Mean nearest-neighbour distance and surface energy of films with (11-20) faces

UPET 0.3.1 calculations at the PET-MAD-S 1.6 level were carried out for 14 films with (11-20) faces, and the resulting mean nearest-neighbour distance and surface energy are tabulated below.

\begin{tabular}{lrrrr}
\hline
crystal & crystal structure & film & mean nearest-neighbour distance (Å) & surface energy (J/m²) \\
\hline
Y4CdAs4S(11-20) & R3m & 6.8 Å & 2.66 & 0.750 \\
SiGe2C(11-20) & P3m1 & 9.0 Å & 2.07 & 0.843 \\
ZnHgSeS(11-20) & P3m1 & 6.0 Å & 2.38 & 0.230 \\
ScAlInN3(11-20) & P3m1 & 7.8 Å & 2.07 & 2.411 \\
CdPbTeS(11-20) & R3m & 4.3 Å & 2.65 & 0.146 \\
NbMoN2(11-20) & P3m1 & 5.8 Å & 2.07 & 2.613 \\
TiSiC2(11-20) & R3m & 4.8 Å & 1.87 & 2.167 \\
ScAlN2(11-20) & R-3m & 9.2 Å & 1.98 & 2.918 \\
GaInN2(11-20) & R-3m & 4.7 Å & 2.13 & 1.901 \\
ZnCdTe2(11-20) & R3m & 4.5 Å & 2.62 & 0.245 \\
InAuSn(11-20) & R-3m & 7.0 Å & 2.82 & 0.608 \\
TaC(11-20) & WC type & 7.6 Å & 2.15 & 2.826 \\
MgCdS2(11-20) & P3m1 & 4.1 Å & 2.39 & 0.465 \\
SrSnSe2(11-20) & R-3m & 4.4 Å & 2.75 & 0.338 \\
\hline
\end{tabular}

Among the crystals listed, ScAlN2(11-20) has the highest surface energy, at 2.918 J/m², and CdPbTeS(11-20) the lowest, at 0.146 J/m². Where the mean nearest-neighbour distance is larger, the surface energy is, as a rule, lower. This tendency is not followed by Y4CdAs4S(11-20) and ZnHgSeS(11-20). Although Y4CdAs4S(11-20) has the larger mean nearest-neighbour distance (2.66 Å against 2.38 Å), its surface energy is higher (0.750 J/m² against 0.230 J/m²).